### Table of ionisation energy, surface energy, electron affinity and band gap for films with (11-20) faces

For 7 films with (11-20) faces, the ionisation energy, surface energy, electron affinity and band gap were calculated with PBEsol, using Quantum ESPRESSO 7.5. The table collects the results.

```
crystal            crystal structure   film  ionisation energy (eV)  surface energy (J/m²)  electron affinity (eV)  band gap (eV)
Y2O3(11-20)                    P-3m1  5.5 Å                   3.847                    1.6                   1.650          2.197
ScGaN2(11-20)                    R3m  9.9 Å                   4.263                    1.5                   2.582          1.681
SrCuSb(11-20)               P6_3/mmc  6.7 Å                   3.852                    0.9                   3.563          0.289
Mg2Zn2CdS5(11-20)                R3m  7.9 Å                   6.109                    0.5                   3.642          2.467
AgInTe2(11-20)                   R3m  9.2 Å                   5.045                    0.2                   4.368          0.676
Al2B3As5(11-20)                  R3m  7.2 Å                   5.111                    0.7                   4.552          0.559
CdO(11-20)                  wurtzite  9.1 Å                   5.920                    0.8                   5.363          0.557
```

The highest surface energy belongs to Y2O3(11-20) (1.6 J/m²), the lowest surface energy to AgInTe2(11-20) (0.2 J/m²). The surface energy and the ionisation energy tend to move in opposite directions: a higher surface energy usually comes with a lower ionisation energy. CdO(11-20) and AgInTe2(11-20) go against the tendency. With 0.8 J/m² against 0.2 J/m², the surface energy of CdO(11-20) is higher, while its ionisation energy, 5.920 eV, is higher than that of AgInTe2(11-20), 5.045 eV.